# Crystals of three elements compared by mean nearest-neighbour distance, maximum zone-centre phonon frequency without LO shift and minimum optical phonon frequency

The table below holds calculated values of mean nearest-neighbour distance, maximum zone-centre phonon frequency without LO shift and minimum optical phonon frequency for 6 crystals of three elements. All of them come from WC runs in Quantum ESPRESSO 7.5.

<table>
<tr><th>crystal</th><th>structure</th><th>mean nearest-neighbour distance (Å)</th><th>max. phonon at Γ, no LO shift (cm⁻¹)</th><th>min. optical phonon at Γ (cm⁻¹)</th></tr>
<tr><td>HfTeF2</td><td>P4/mmm</td><td>2.234</td><td>442.48</td><td>-89.6</td></tr>
<tr><td>LiZnP</td><td>half-Heusler</td><td>2.464</td><td>376.58</td><td>233.6</td></tr>
<tr><td>Ca3SiO</td><td>Pm-3m</td><td>2.523</td><td>351.85</td><td>122.3</td></tr>
<tr><td>Ca3SnO</td><td>Pm-3m</td><td>2.586</td><td>296.07</td><td>107.5</td></tr>
<tr><td>Ca3PbO</td><td>Pm-3m</td><td>2.598</td><td>286.30</td><td>89.8</td></tr>
<tr><td>NaLiCl2</td><td>P4/mmm</td><td>2.703</td><td>245.39</td><td>30.2</td></tr>
</table>

Every step up in the mean nearest-neighbour distance comes with a step down in the maximum zone-centre phonon frequency without LO shift, across the whole table. The mean nearest-neighbour distance ranges from 2.234 Å for HfTeF2 to 2.703 Å for NaLiCl2. By convention the table gives imaginary phonon frequencies as negative values. When one appears, we conclude that the structure is not stable in its present form.